### Computed elastic constant C11, Debye temperature, elastic constant C13 and longitudinal speed of sound for crystals that contain potassium

The elastic constant C11, Debye temperature, elastic constant C13 and longitudinal speed of sound given here for 8 crystals that contain potassium are results of PET-MAD-S 1.6 calculations run in UPET 0.3.1.

```
crystal,C11 (GPa),elastic Debye temperature (K),C13 (GPa),longitudinal speed of sound (km/s)
K2TaSbO6 (P4/mmm),400.5,638.0,64.46,7.442
KYF4 (R-3m),112.1,384.0,29.65,5.216
KClF2 (R-3m),30.1,229.2,20.31,3.798
K2PtF4 (P4/mmm),46.5,210.1,16.07,3.044
K4PCl (P-6m2),33.3,197.7,3.23,3.545
K2Pb2SbP (P3m1),44.5,174.8,15.90,2.946
CsKICl (R3m),20.7,137.6,10.93,2.641
KTlBr2 (P-3m1),21.6,125.5,12.70,2.390
```

As a tendency, the elastic constant C11 increases with the Debye temperature. KClF2 has a higher Debye temperature than K2Pb2SbP, 229.2 K against 174.8 K. Its elastic constant C11 is nevertheless lower, 30.1 GPa against 44.5 GPa. Of all entries, K2TaSbO6 has the highest elastic constant C11 (400.5 GPa) and CsKICl the lowest elastic constant C11 (20.7 GPa).